This table lists the mean nearest-neighbour distance, formation energy and density of 12 crystals of space group R3m. We calculate all values with LDA in VASP 6.6.1.

| crystal | mean nearest-neighbour distance (Å) | formation energy (eV/atom) | density (g/cm³) |
|---|---|---|---|
| Si5Sn3 | 2.4291 | 0.127 | 4.18 |
| InS | 2.5011 | −0.599 | 4.89 |
| Li2Zn2InSb | 2.6838 | −0.215 | 5.51 |
| Ga3In2Sb2As3 | 2.5456 | −0.124 | 5.67 |
| Ga3InSb4 | 2.6420 | −0.095 | 5.75 |
| InSe | 2.6251 | −0.476 | 5.77 |
| InAgAsI | 2.5841 | −0.264 | 5.92 |
| InTe | 2.7817 | −0.278 | 5.97 |
| NbVCN | 2.0859 | −0.987 | 7.34 |
| MoTeSe | 2.5763 | −0.483 | 7.71 |
| Zr2Hf2Ti3N7 | 2.1701 | −2.157 | 8.89 |
| Hf2NbCr2N5 | 2.1149 | −1.396 | 10.61 |

Si5Sn3 shows the lowest density (4.18 g/cm³), while Hf2NbCr2N5 shows the highest (10.61 g/cm³). As a rule, though not without exceptions, the formation energy is lower where the density is higher. InAgAsI and InS run against this tendency: InAgAsI has the higher density (5.92 g/cm³ against 4.89 g/cm³), yet its formation energy is higher (−0.264 eV/atom against −0.599 eV/atom).

The volumes here come from LDA, which usually makes them slightly smaller than measured. The densities are therefore slightly too high.